The table below lists 11 crystals of space group I4mm with their mean nearest-neighbour distance, density of states near the Fermi level and formation energy, all of them calculated with PBE in GPAW.

| crystal | mean nearest-neighbour distance (Å) | DOS within 0.2 eV of the Fermi level (states/eV per atom) | formation energy (eV/atom) |
|---|---|---|---|
| TiNbMo | 2.7378 | 1.464 | -0.060 |
| CoCuRu | 2.5060 | 1.200 | 0.220 |
| YInAg | 3.0335 | 0.789 | -0.308 |
| CsLaIrO4 | 2.1870 | 0.689 | -1.617 |
| SrGaNi2Si | 2.5121 | 0.614 | -0.479 |
| RbLaIrO4 | 2.1531 | 0.589 | -1.731 |
| LaAl3Ni | 2.5659 | 0.554 | -0.557 |
| KLaIrO4 | 2.1273 | 0.548 | -1.805 |
| TiTaNbC3 | 2.1809 | 0.336 | -0.761 |
| ZrHf3CN3 | 2.2755 | 0.271 | -1.570 |
| LaAl3Au | 2.6942 | 0.265 | -0.669 |

If you run down the column, CoCuRu has the highest formation energy at 0.220 eV/atom, and KLaIrO4 has the lowest at -1.805 eV/atom. There is a tendency here: where the formation energy is higher, the mean nearest-neighbour distance is usually larger too. Compare CoCuRu with LaAl3Au. The formation energy is higher for CoCuRu (0.220 eV/atom against -0.669 eV/atom), but the mean nearest-neighbour distance of CoCuRu is smaller (2.5060 Å against 2.6942 Å).